Calculated distance to the site's neighbours and maximum gap near the Fermi level of point defects in crystals that contain antimony

Listed below are 9 point defects in crystals that contain antimony together with their distance to the site's neighbours and maximum gap near the Fermi level. Each value comes from a calculation with r2SCAN in the unnamed code.

```
crystal       crystal structure                                             defect  mean distance to neighbours (Å)  max. gap near the Fermi level (eV)
Al2GaInSbAs3                 P1                                           16.7% Ge                             2.47                                 0.7
BiSbTeSe2                     –                  Hf-doped, sheet, cell of 35 atoms                             2.81                                 0.9
Tl3SbS3                     R3m                         Te-doped, cell of 28 atoms                             2.81                                 1.6
InCdSbTe                    R3m                         As-doped, cell of 28 atoms                             2.66                                 0.4
Al2In3SbAs4                  Cm                         Ge-doped, cell of 30 atoms                             2.54                                 0.3
CaSb2O6                   P-31m                                            2.08% N                             2.07                                 2.3
Al3Ga4Sb7                   R3m                         Mg-doped, cell of 42 atoms                             2.76                                 0.5
K2NbSbO6                   Pmm2                         Ba-doped, cell of 40 atoms                             2.82                                 1.0
Al4SbAs3                  P-42m  12.5% Si, +1.5% biaxial strain in the (001) plane                             2.52                                 0.3
```

No consistent pattern links the maximum gap near the Fermi level to the distance to the site's neighbours here. The largest distance to the site's neighbours in the table belongs to Ba-doped K2NbSbO6 (2.82 Å), and the smallest belongs to CaSb2O6 with 2.08% N (2.07 Å).